This table covers 11 crystals of two elements. It shows elastic constant C44 and band gap. These were computed with PBE+D4, using VASP.

| crystal | C44 (GPa) | band gap (eV) |
|---|---|---|
| MgBr2 (CdI2 type) | 5 | 4.4 |
| CsBr (rock salt) | 3 | 4.4 |
| CsI (rock salt) | 2 | 4.0 |
| MgI2 (CdI2 type) | 6 | 3.5 |
| AlAs (wurtzite) | 31 | 1.7 |
| GaP (zinc blende) | 69 | 1.6 |
| AlP (zinc blende) | 62 | 1.6 |
| AlSb (zinc blende) | 38 | 1.2 |
| ZnO (wurtzite) | 35 | 0.8 |
| InP (zinc blende) | 43 | 0.6 |
| GaAs (zinc blende) | 55 | 0.5 |

GaP has the highest elastic constant C44, at 69 GPa. CsI has the lowest, at 2 GPa. Crystals with a higher elastic constant C44 mostly have a smaller band gap. GaP and InP are one exception. The elastic constant C44 of GaP is higher (69 GPa against 43 GPa). But its band gap is larger (1.6 eV against 0.6 eV). AlP and ZnO are another exception. The elastic constant C44 of AlP is higher, 62 GPa against 35 GPa. Yet its band gap is larger: 1.6 eV against 0.8 eV.